Each row gives one of 7 crystals of space group Ccce, with the lattice parameter c and density calculated with SevenNet-l3i5 in SevenNet 0.13.0.

```
crystal   c (Å)  density (g/cm³)
PtSn4     6.443             8.99
In4Ni     6.189             7.44
PtSi4     5.539             6.48
AuSn4     6.603             8.47
AuPb4     6.801            11.52
PdSn4     6.463             7.78
Sr3Ir2O7  5.574             7.68
```

Crystals with a higher density tend to have a larger lattice parameter c, though not in every case. Compared with AuSn4, PtSn4 has the higher density (8.99 g/cm³ against 8.47 g/cm³) and still the smaller lattice parameter c (6.443 Å against 6.603 Å). At 11.52 g/cm³, the density of AuPb4 is the highest in the table. That of PtSi4, at 6.48 g/cm³, is the lowest.